For this table we calculated the density of states near the Fermi level and density of 14 crystals of space group Pm that contain tin, using PBEsol as implemented in the unnamed plane-wave code. The mean atomic mass column needs no calculation of its own, since the formula fixes it.

| crystal | DOS within 0.2 eV of the Fermi level (states/eV per atom) | mean atomic mass (u) | density (g/cm³) |
|---|---|---|---|
| CuAg5Sn2 | 0.262 | 105 | 9.97 |
| Nb3Co3Si2GeSn | 0.839 | 70 | 7.68 |
| NiAg5Sn2 | 0.372 | 104 | 10.11 |
| GeSn2Pb4C | 0.398 | 144 | 9.00 |
| Ti4GeSn2C | 0.696 | 64 | 5.84 |
| NiAg2Sn | 0.438 | 98 | 10.00 |
| CuAg3Pd2Sn2 | 0.361 | 105 | 10.52 |
| Nb3Ru3Si2GeSn | 0.537 | 83 | 8.19 |
| SiGe3Sn4 | 0.028 | 90 | 5.32 |
| Ag3Au3Sn2 | 0.275 | 144 | 13.05 |
| CuAg3Au2Sn2 | 0.273 | 127 | 12.02 |
| Ni2Cu3AgSn2 | 0.431 | 82 | 9.68 |
| Ni3Ag3Sn2 | 0.480 | 92 | 9.94 |
| Nb3Ir3Si2GeSn | 0.628 | 110 | 10.74 |

If you sort by density, Ag3Au3Sn2 comes out on top with 13.05 g/cm³, while SiGe3Sn4 sits at the bottom with 5.32 g/cm³. Looking at mean atomic mass and density side by side, most crystals with a higher mean atomic mass also show a higher density. The trend does not hold for GeSn2Pb4C and NiAg5Sn2. GeSn2Pb4C has a higher mean atomic mass than NiAg5Sn2 (144 u and 104 u). Its density of 9.00 g/cm³ is still lower than the 10.11 g/cm³ of NiAg5Sn2. For GeSn2Pb4C, the volume per atom is 26.56 Å³, compared with 17.16 Å³ for NiAg5Sn2. This extra room more than makes up for the heavier atoms, so GeSn2Pb4C ends up the less dense crystal.